### Computed values for crystals that contain carbon: density of states near the Fermi level, density and volume per atom

The table below lists density of states near the Fermi level, density and volume per atom for 11 crystals that contain carbon, calculated with LDA in GPAW. A note on the mass column. No calculation is needed for it. It comes from the chemical formula alone.

```
crystal  structure  DOS within 0.2 eV of the Fermi level (states/eV per atom)  density (g/cm³)  volume per atom (Å³)  mean atomic mass (u)
Ta3C2        P-3m1                                                      0.530             15.2                  12.4                113.37
HfWSiC         R3m                                                      0.428             12.2                  13.7                100.61
Y3PbC        Pm-3m                                                      0.425              7.3                  22.2                 97.19
WC             R3m                                                      0.416             16.1                  10.1                 97.93
Ta2VC3      I4/mmm                                                      0.390             12.2                  10.2                 74.81
ZrTaCN      P4/mmm                                                      0.317             11.2                  11.1                 74.55
MoSiC2        P3m1                                                      0.307              5.5                  11.2                 37.01
NbW2CN2      P-6m2                                                      0.282             13.8                  10.1                 83.44
HfNbC2    I4_1/amd                                                      0.268             10.8                  11.3                 73.85
Sc3InC       Pm-3m                                                      0.154              4.9                  17.6                 52.34
Si3Ge2C       P3m1                                                      0.140              3.9                  17.0                 40.25
```

The density and the volume per atom tend to move in opposite directions in this table. A crystal with a higher density will most often have a smaller volume per atom. A few may break the pattern. The trend does not hold for every pair. Compare Ta3C2 with ZrTaCN. The density of Ta3C2 is 15.2 g/cm³, that of ZrTaCN is 11.2 g/cm³. But the volume per atom of Ta3C2 is larger, at 12.4 Å³ against 11.1 Å³. The volume per atom of Ta3C2 is larger than that of ZrTaCN. Still, Ta3C2 is denser. This is fully explained by mass. The mean atomic mass is 113.37 u for Ta3C2 and 74.55 u for ZrTaCN. A further case is HfWSiC versus MoSiC2. HfWSiC has the higher density, 12.2 g/cm³ compared with 5.5 g/cm³. Even so, its volume per atom is larger. It comes to 13.7 Å³, while MoSiC2 has 11.2 Å³. HfWSiC is denser than MoSiC2, even though its volume per atom is larger. The reason is that its atoms are heavier on average: 100.61 u against 37.01 u. Density is mean atomic mass over volume per atom, so the heavier atoms win.